# Lattice parameter c, volume per atom and density of crystals of space group R3m that contain tellurium

Here we look at 6 crystals of space group R3m that contain tellurium. For each one, the table gives the lattice parameter c, volume per atom and density, calculated with PBE+D3 using Quantum ESPRESSO.

```
crystal     c (Å)  volume per atom (Å³)  density (g/cm³)
Hg2TeSe    22.050                  32.3             7.82
Sb2TeSe2   28.966                  28.8             6.11
Cd2TeSe    21.919                  31.7             5.65
BiSbTe2Se  29.794                  31.6             6.99
Zn2TeSe    20.378                  25.5             5.49
BiSbTe3    30.044                  33.2             7.13
```

In this table, a larger lattice parameter c mostly comes with a higher density. We should read this as a tendency, since not every pair of crystals follows it. BiSbTe2Se does not follow this pattern. Its lattice parameter c of 29.794 Å is larger than the 22.050 Å of Hg2TeSe, yet its density, 6.99 g/cm³, is lower than that of Hg2TeSe (7.82 g/cm³). The crystal with the largest lattice parameter c is BiSbTe3 (30.044 Å), and the one with the smallest lattice parameter c is Zn2TeSe (20.378 Å). We can split the table into two groups. The 3 crystals that contain antimony have an average lattice parameter c of 29.601 Å, and the other crystals average 21.449 Å.